### Computed surface energy and density of states near the Fermi level of films with (110) faces that contain ruthenium

This table gives calculated values of the surface energy and density of states near the Fermi level for 18 films with (110) faces that contain ruthenium. All values come from PBEsol calculations run in the unnamed code.

<table>
<tr><th>crystal</th><th>crystal structure</th><th>film</th><th>surface energy (J/m²)</th><th>DOS within 0.2 eV of the Fermi level (states/eV per atom)</th></tr>
<tr><td>Al5Cu3Ru2(110)</td><td>C2/m</td><td>15.9 Å</td><td>1.9</td><td>0.404</td></tr>
<tr><td>Al2CuRu(110)</td><td>P4/mmm</td><td>6.4 Å</td><td>1.8</td><td>0.415</td></tr>
<tr><td>Al3NiRu(110)</td><td>I4mm</td><td>8.6 Å</td><td>1.8</td><td>0.443</td></tr>
<tr><td>IrRuSi2(110)</td><td>P4/mmm</td><td>14.8 Å</td><td>0.9</td><td>0.463</td></tr>
<tr><td>CoRuSi4(110)</td><td>C2/m</td><td>7.1 Å</td><td>2.0</td><td>0.470</td></tr>
<tr><td>CoNiRuGe6(110)</td><td>Imm2</td><td>13.1 Å</td><td>1.0</td><td>0.493</td></tr>
<tr><td>IrRuSiGe(110)</td><td>P4mm</td><td>10.3 Å</td><td>1.4</td><td>0.506</td></tr>
<tr><td>RuO2(110)</td><td>Pa-3</td><td>5.1 Å</td><td>1.9</td><td>0.622</td></tr>
<tr><td>Sc3AuRu2(110)</td><td>P4/mmm</td><td>9.2 Å</td><td>1.9</td><td>0.683</td></tr>
<tr><td>Ta2RuW(110)</td><td>P4/mmm</td><td>11.2 Å</td><td>3.1</td><td>0.756</td></tr>
<tr><td>Ta2CoRu(110)</td><td>P4/mmm</td><td>4.3 Å</td><td>2.4</td><td>0.833</td></tr>
<tr><td>Al5Co4Ru(110)</td><td>P4/mmm</td><td>8.1 Å</td><td>2.5</td><td>0.863</td></tr>
<tr><td>Al2CoRu(110)</td><td>P4/mmm</td><td>8.2 Å</td><td>2.5</td><td>0.951</td></tr>
<tr><td>Ru(110)</td><td>fcc</td><td>12.0 Å</td><td>3.2</td><td>1.160</td></tr>
<tr><td>CoNiRu2(110)</td><td>Pmmm</td><td>6.3 Å</td><td>2.4</td><td>1.280</td></tr>
<tr><td>Al5CoRu4(110)</td><td>P4/mmm</td><td>4.2 Å</td><td>2.6</td><td>1.373</td></tr>
<tr><td>VRu(110)</td><td>CsCl type</td><td>16.8 Å</td><td>2.6</td><td>1.389</td></tr>
<tr><td>CoRu2Sn(110)</td><td>Heusler</td><td>6.5 Å</td><td>1.9</td><td>1.654</td></tr>
</table>

On the whole, the surface energy rises with the density of states near the Fermi level: where the density of states near the Fermi level is higher, the surface energy is mostly higher too. Not every pair fits. Take CoRu2Sn(110) (density of states near the Fermi level 1.654 states/eV per atom, surface energy 1.9 J/m²) and Ta2RuW(110) (density of states near the Fermi level 0.756 states/eV per atom, surface energy 3.1 J/m²): CoRu2Sn(110) has the higher density of states near the Fermi level, yet its surface energy is lower.

A close density of states near the Fermi level does not mean a close surface energy. For IrRuSi2(110), the density of states near the Fermi level is 0.463 states/eV per atom and the surface energy 0.9 J/m², for CoRuSi4(110) the density of states near the Fermi level is 0.470 states/eV per atom and the surface energy 2.0 J/m². The highest surface energy in the table belongs to Ru(110) and the lowest surface energy to IrRuSi2(110).